**Calculated volume per atom and density for crystals that contain gold**

Calculated volume per atom and density for 7 crystals that contain gold (vdW-DF-C09, SIESTA 5.4.2). The mean atomic mass needs no calculation beyond the formula.

| crystal | structure | volume per atom (Å³) | density (g/cm³) | mean atomic mass (u) |
|---|---|---|---|---|
| ZnNiAu2 | P4/mmm | 14.577 | 14.752 | 129.5 |
| Cu3Au3Sn2 | Pmm2 | 16.622 | 12.724 | 127.4 |
| Mg2AgAu | P4/mmm | 17.642 | 8.317 | 88.4 |
| InAg7AuSn | Pm | 18.249 | 10.788 | 118.6 |
| Ga2Au | antifluorite | 19.473 | 9.562 | 112.1 |
| La2Al4Ag3Au3 | Amm2 | 19.758 | 9.107 | 108.4 |
| K4AgAuSbAs | Cm | 29.840 | 4.576 | 82.2 |

The largest volume per atom in the table is that of K4AgAuSbAs (29.840 Å³), the smallest that of ZnNiAu2 (14.577 Å³). On the whole, crystals with a higher density have a smaller volume per atom, though not without exception. Against the trend, Ga2Au has a volume per atom of 19.473 Å³, larger than the 17.642 Å³ of Mg2AgAu, even though its density of 9.562 g/cm³ is higher than the 8.317 g/cm³ of Mg2AgAu. Ga2Au is the denser of the two even though its volume per atom is larger. The reason is its heavier atoms: a mean atomic mass of 112.1 u against 88.4 u for Mg2AgAu. The 4 crystals that contain silver have a mean volume per atom of 21.372 Å³, the others one of 16.891 Å³.